Crystals of space group R3m: calculated maximum zone-centre phonon frequency without LO shift, elastic constant C33, Young's modulus and elastic constant C11

Each of the 11 crystals of space group R3m in the table was calculated with MACE-MPA-0 in MACE 0.3.16, and the columns give the resulting maximum zone-centre phonon frequency without LO shift, elastic constant C33, Young's modulus and elastic constant C11.

| crystal | max. phonon at Γ, no LO shift (cm⁻¹) | C33 (GPa) | Young's modulus (GPa) | C11 (GPa) |
|---|---|---|---|---|
| GdTlTeSe | 134.8 | 50.0 | 44.81 | 56.84 |
| Ga3In2Sb5 | 194.6 | 87.5 | 55.55 | 79.14 |
| In5As2P2N | 510.1 | 119.5 | 64.43 | 102.58 |
| In5AsP3N | 510.9 | 128.2 | 70.88 | 109.17 |
| Ga5AsP3N | 533.3 | 157.7 | 89.49 | 121.00 |
| AlCu2Ag | 259.7 | 178.7 | 96.74 | 153.51 |
| Al2Ga3As2N3 | 627.1 | 190.2 | 84.41 | 125.57 |
| Ga2CdO4 | 663.0 | 191.3 | 100.86 | 203.72 |
| TaAlSiC | 447.9 | 230.3 | 82.32 | 232.00 |
| Zr4N3 | 519.4 | 309.1 | 187.99 | 329.78 |
| Sc3AlGaN5 | 662.1 | 445.4 | 308.87 | 412.87 |

- The elastic constant C11 ranges from 56.84 GPa for GdTlTeSe to 412.87 GPa for Sc3AlGaN5.
- As a tendency, the elastic constant C11 grows with the elastic constant C33 across these crystals.
- Against this tendency, Al2Ga3As2N3 combines a higher elastic constant C33 than AlCu2Ag (190.2 GPa against 178.7 GPa) with an elastic constant C11 that is lower (125.57 GPa against 153.51 GPa).
- For the 3 crystals that contain indium, the mean elastic constant C11 comes to 96.96 GPa. The remaining crystals average 204.41 GPa.